The table lists 11 crystals that contain mercury with their density and minimum direct gap. We calculated these values with PBE, using the unnamed code.

```
crystal               density (g/cm³)  minimum direct gap (eV)
HgPbS2 (I4/mcm)                 8.320                    0.262
HgPbS2 (P-4m2)                  6.228                    1.013
ZnHg2S3 (C2)                    6.147                    1.606
Ga2HgTe4 (I-4)                  5.991                    0.673
ZnHgS2 (Cm)                     5.878                    0.476
Mg2ZnCd4HgTe8 (Imm2)            5.299                    0.615
SrHgPBr (Pmm2)                  5.190                    0.992
AlInHgSe2S2 (C2)                5.011                    1.280
Ba4HgSnS6 (P-3m1)               4.943                    1.145
Mg2CdHgSe4 (Pmm2)               4.935                    0.934
MgHgS2 (Cm)                     4.816                    0.948
```

At 1.606 eV, ZnHg2S3 shows the largest minimum direct gap of the set. HgPbS2 (I4/mcm) shows the smallest, with 0.262 eV. In this set, the minimum direct gap does not follow the density in any clear way. A similar density does not imply a similar minimum direct gap here. HgPbS2 (P-4m2) and ZnHg2S3 have densities of 6.228 g/cm³ and 6.147 g/cm³ but minimum direct gaps of 1.013 eV and 1.606 eV.